The band gaps of 14 crystals of two elements were calculated with rMGGAC, using VASP, and are given in the table. Relaxation of the structures was done earlier, with r2SCAN+D3(BJ). The mean atomic mass is fixed by the formula and is not a result of the runs.

```
crystal             mean atomic mass (u)  band gap (eV)
BeS (P-3m1)                           21           4.46
BeS (wurtzite)                        21           4.43
BeS (zinc blende)                     21           3.97
MgTe (R-3m)                           76           2.94
BeS (NiAs type)                       21           2.22
GaTe (C2/m)                           99           2.06
Ga2S5 (C2/m)                          43           1.95
Ga2Se5 (C2/m)                         76           1.91
ZnTe (R-3m)                           96           1.84
As2Se3 (Pnma)                         77           1.33
WO2 (R3m)                             72           1.22
As2Te3 (Pnma)                        107           0.46
GaTe (NiAs type)                      99           0.00
GaTe (zinc blende)                    99           0.00
```

A larger band gap generally goes with a lower mean atomic mass here, though not in every case. Compare GaTe (C2/m) and WO2. GaTe (C2/m) has a larger band gap (2.06 eV vs 1.22 eV), but its mean atomic mass is higher: 99 u vs 72 u. Band gap averages 3.77 eV over the 4 crystals that contain beryllium and 1.37 eV over the remaining ones.